### Table of films with (11-20) faces that contain oxygen with their ionisation energy, mean nearest-neighbour distance and surface energy

Calculations with PBE, run in VASP 6.6.1, provide the ionisation energy, mean nearest-neighbour distance and surface energy of the 8 films with (11-20) faces that contain oxygen in the table below.

\begin{tabular}{lrrrrr}
\hline
crystal & crystal structure & film & ionisation energy (eV) & mean nearest-neighbour distance (Å) & surface energy (J/m²) \\
\hline
MnZnTeO(11-20) & P3m1 & 3.9 Å & 4.3 & 2.097 & -0.1 \\
InCuO2(11-20) & P3m1 & 7.0 Å & 4.7 & 1.992 & 0.5 \\
Mg2ZnCdO4(11-20) & P3m1 & 8.4 Å & 5.6 & 1.976 & 0.9 \\
MgZnO2(11-20) & P-6m2 & 3.5 Å & 4.9 & 1.947 & 1.0 \\
MgSiO3(11-20) & R3c & 9.8 Å & 6.5 & 1.745 & 1.0 \\
AlInO3(11-20) & R3c & 5.2 Å & 6.4 & 1.928 & 1.1 \\
Al2O3(11-20) & R-3 & 9.7 Å & 7.3 & 1.821 & 1.6 \\
LiAlO2(11-20) & R-3m & 7.0 Å & 5.7 & 1.879 & 2.0 \\
\hline
\end{tabular}

The mean nearest-neighbour distance and the ionisation energy tend to move in opposite directions: a larger mean nearest-neighbour distance usually comes with a lower ionisation energy. Mg2ZnCdO4(11-20) runs against this tendency: its mean nearest-neighbour distance is larger than that of MgZnO2(11-20) (1.976 Å against 1.947 Å), yet its ionisation energy is higher (5.6 eV against 4.9 eV).

The lowest ionisation energy belongs to MnZnTeO(11-20) (4.3 eV), the highest ionisation energy to Al2O3(11-20) (7.3 eV). Crystals that contain aluminium, 3 in this table, reach a mean ionisation energy of 6.5 eV, while the others average 5.2 eV.